Crystals of space group Cmmm: calculated mean nearest-neighbour distance and Fermi velocity

For 7 crystals of space group Cmmm I calculated the mean nearest-neighbour distance and Fermi velocity with WC, using Quantum ESPRESSO. The results are in the table.

| crystal | mean nearest-neighbour distance (Å) | mean Fermi velocity (×10⁵ m/s) |
|---|---|---|
| TaNb | 2.84 | 5.5 |
| Al3Ag | 2.83 | 10.7 |
| TaW | 2.77 | 6.6 |
| TaMo | 2.74 | 7.0 |
| TiAl3 | 2.73 | 4.5 |
| TiSi | 2.62 | 4.3 |
| TiNbSi2 | 2.57 | 4.3 |

The mean nearest-neighbour distance ranged from 2.57 Å for TiNbSi2 up to 2.84 Å for TaNb. There was a general tendency for a larger mean nearest-neighbour distance to go with a higher Fermi velocity. One exception was TaNb: its mean nearest-neighbour distance was larger than that of TaMo (2.84 Å against 2.74 Å), yet its Fermi velocity was lower (5.5 ×10⁵ m/s against 7.0 ×10⁵ m/s). A close pair in mean nearest-neighbour distance was TaNb and Al3Ag, at 2.84 Å and 2.83 Å. Their Fermi velocity was not close at all: 5.5 ×10⁵ m/s and 10.7 ×10⁵ m/s.